Formation energy, mean nearest-neighbour distance and density of crystals that contain gallium

The table lists the formation energy, mean nearest-neighbour distance and density of 11 crystals that contain gallium. All values were calculated with PET-OMat-S in UPET.

| crystal | structure | formation energy (eV/atom) | mean nearest-neighbour distance (Å) | density (g/cm³) |
|---|---|---|---|---|
| NaGaTeSe | P4mm | -0.350 | 3.0360 | 4.99 |
| GaRu3 | P6_3/mmc | 0.089 | 2.6763 | 11.04 |
| AlGa2SbAs2 | Cm | -0.288 | 2.5185 | 4.72 |
| Ti2GaFe3 | P6_3/mmc | -0.355 | 2.5058 | 6.97 |
| AlGa2Co3 | I4/mmm | -0.383 | 2.4814 | 8.03 |
| Ga4W | Immm | 0.255 | 2.4752 | 8.77 |
| Ga7As6P | R3m | -0.339 | 2.4657 | 4.91 |
| Al2Ga2As3P | Cm | -0.426 | 2.4352 | 4.07 |
| Ga5As3P2 | R3m | -0.357 | 2.4294 | 4.67 |
| Al4Ga3As2P5 | R3m | -0.506 | 2.3992 | 3.41 |
| Ga3AsP2 | Cc | -0.387 | 2.3985 | 4.40 |

In most cases, a higher density goes with a higher formation energy. Compare AlGa2Co3 with AlGa2SbAs2. The density of AlGa2Co3 is higher, at 8.03 g/cm³ against 4.72 g/cm³. But its formation energy is lower, at -0.383 eV/atom against -0.288 eV/atom. The mean formation energy is -0.384 eV/atom among the 6 crystals that contain arsenic and -0.149 eV/atom among the remaining ones. Ga4W has the highest formation energy, 0.255 eV/atom. Al4Ga3As2P5 has the lowest formation energy, -0.506 eV/atom.